### Crystals that contain chromium: longitudinal speed of sound and minimum optical phonon frequency

For 9 crystals that contain chromium I calculated the longitudinal speed of sound and minimum optical phonon frequency with MACE-MPA-0, using MACE, and collected the results in the table below.

| crystal | structure | longitudinal speed of sound (km/s) | min. optical phonon at Γ (cm⁻¹) |
|---|---|---|---|
| Nb2CrCN2 | P-3m1 | 7.3 | 90 |
| CrRuAs2 | Pmc2_1 | 4.7 | 83 |
| Ta2Cr2CN3 | C2/m | 5.5 | 90 |
| Nb2MnCrP2 | Pmn2_1 | 7.0 | 136 |
| Ta2CrC3 | Immm | 6.5 | −73 |
| Ti3CrW2N6 | P-6 | 6.2 | 74 |
| VCrWN3 | P3m1 | 6.8 | 113 |
| Cr3AlN | Pm-3m | 7.3 | 80 |
| CrAlNi6 | P4/mmm | 6.3 | 137 |

If you sort by minimum optical phonon frequency, CrAlNi6 comes out on top with 137 cm⁻¹ and Ta2CrC3 at the bottom with −73 cm⁻¹. In this table I can't see any clear relation between minimum optical phonon frequency and longitudinal speed of sound. If you take the 3 entries that contain carbon, their minimum optical phonon frequency averages 36 cm⁻¹. For the others the average is 104 cm⁻¹. Keep in mind that a negative value among these phonon frequencies marks an imaginary frequency. When one shows up, the structure is not stable in this form.